Listed below are 10 crystals of two elements. Their volume per atom and density were calculated in VASP 6.6.1 with RPBE+D4. The mean atomic mass is not calculated but taken from the formula.

```
crystal	structure	mean atomic mass (u)	volume per atom (Å³)	density (g/cm³)
HfB2	P6/mmm	67	9.6	11.5
PdBi2	C2/m	175	24.7	11.8
FeO	rock salt	36	9.8	6.1
BP	zinc blende	21	11.1	3.1
WC	rock salt	98	10.2	15.9
CaO	rock salt	28	14.1	3.3
ZnS	zinc blende	49	19.3	4.2
HfB	rock salt	95	13.8	11.4
ZnO	wurtzite	41	12.2	5.6
KBr	rock salt	60	38.6	2.6
```

Where mean atomic mass is higher, density is mostly higher as well. Against the trend, KBr has a higher mean atomic mass than FeO, 60 u against 36 u, while its density of 2.6 g/cm³ is lower than the 6.1 g/cm³ of FeO. KBr is less dense than FeO despite its heavier atoms, because they take up more room: 38.6 Å³ per atom against 9.8 Å³. WC has the highest density (15.9 g/cm³), and KBr has the lowest density (2.6 g/cm³).